**Computed minimum direct gap and effective hole mass for a set of crystals of space group Immm**

This table gives calculated minimum direct gap and effective hole mass for 8 crystals of space group Immm. The method is PBE, and the program is GPAW.

| crystal | minimum direct gap (eV) | hole mass (mₑ) |
|---|---|---|
| Pb3TeSe2 | 0.40 | 0.12 |
| Sc3In2N5 | 1.16 | 0.46 |
| SiGe3O8 | 1.82 | 1.34 |
| Ge3SnO8 | 0.85 | 1.39 |
| TiGe3O8 | 1.61 | 1.55 |
| Zr3GeO8 | 2.07 | 1.91 |
| Zr3HfO8 | 3.63 | 2.04 |
| HfTi3O8 | 2.05 | 2.52 |

Of all entries, HfTi3O8 shows the largest effective hole mass and Pb3TeSe2 the smallest effective hole mass. As a rule, though not without exceptions, a larger minimum direct gap goes with a larger effective hole mass in this table. Sc3In2N5 and Ge3SnO8 go against the tendency. With 1.16 eV against 0.85 eV, the minimum direct gap of Sc3In2N5 is larger, while its effective hole mass, 0.46 mₑ, is smaller than that of Ge3SnO8, 1.39 mₑ.